Mean nearest-neighbour distance, surface energy and work function of films with (110) faces that contain silicon

Here 16 films with (110) faces that contain silicon are set side by side by their mean nearest-neighbour distance, surface energy and work function. Every value was computed with PBEsol using GPAW 26.7.0.

| crystal | crystal structure | film | mean nearest-neighbour distance (Å) | surface energy (J/m²) | work function (eV) |
|---|---|---|---|---|---|
| Si3Ge2C3(110) | Fmm2 | 7.1 Å | 1.9362 | 1.8 | 4.812 |
| CoNiSi4(110) | I4_1/amd | 7.6 Å | 2.3037 | 1.8 | 5.050 |
| CoMoSi(110) | half-Heusler | 9.7 Å | 2.3149 | 2.1 | 4.767 |
| FeCo2Si(110) | Heusler | 5.9 Å | 2.3650 | 2.3 | 4.935 |
| WMoSi4(110) | Cmme | 3.9 Å | 2.4020 | 2.8 | 4.987 |
| Si5Pb(110) | C2/m | 7.8 Å | 2.4107 | 1.0 | 4.793 |
| HfNiSi(110) | half-Heusler | 10.1 Å | 2.4117 | 2.5 | 4.076 |
| MnCdCoSi(110) | P4mm | 7.8 Å | 2.4196 | 1.7 | 4.543 |
| Ru2SiGe(110) | P4/mmm | 4.2 Å | 2.4758 | 1.9 | 4.870 |
| TiNbSi4(110) | F222 | 8.3 Å | 2.5168 | 2.6 | 4.208 |
| WSi2(110) | I4/mmm | 6.8 Å | 2.5306 | 2.5 | 4.406 |
| MoSi2(110) | I4/mmm | 9.0 Å | 2.5386 | 2.4 | 4.265 |
| TiTaSi2Ge2(110) | F222 | 8.4 Å | 2.5416 | 2.3 | 4.258 |
| TiNbSi2Ge2(110) | F222 | 4.2 Å | 2.5501 | 1.6 | 4.519 |
| SrSi2(110) | I4_1/amd | 10.9 Å | 2.5945 | 0.8 | 3.410 |
| Si2Sn(110) | I4/mmm | 7.1 Å | 2.6201 | 0.7 | 3.925 |

Of all the crystals listed, CoNiSi4(110) has the largest work function, namely 5.050 eV, and SrSi2(110) the smallest, namely 3.410 eV. As a rule, crystals with a larger work function here have a smaller mean nearest-neighbour distance, though the pattern is not without exceptions. The trend does not always hold. TiNbSi2Ge2(110) has a larger work function than HfNiSi(110) (4.519 eV against 4.076 eV), yet its mean nearest-neighbour distance is larger: 2.5501 Å compared with 2.4117 Å. Taken as a group, the 4 crystals that contain cobalt reach an average work function of 4.824 eV, whereas the rest average 4.377 eV.